For 7 crystals of space group R-3, the table gives the band gaps. These are calculated values, obtained with LDA in GPAW. The structures used here come from an earlier relaxation with PBE. Note that the mean atomic mass comes from the formula alone, not from the calculations.

```
crystal    band gap (eV)  mean atomic mass (u)
Si                 0.000                    28
Li2FeOsN6          0.000                    34
Ge                 0.000                    73
LiTaO3             4.303                    47
KTaO3              4.371                    54
NaTaO3             4.509                    50
Li8HfO6            5.272                    22
```

Across the table, the mean atomic mass does not follow the band gap in any obvious way. Along LiTaO3 4.303 eV, NaTaO3 4.509 eV, KTaO3 4.371 eV, where one element moves down its group, the band gap shows no steady trend. Crystals that contain oxygen, 4 in this table, average 4.614 eV in band gap, while the others average 0.000 eV.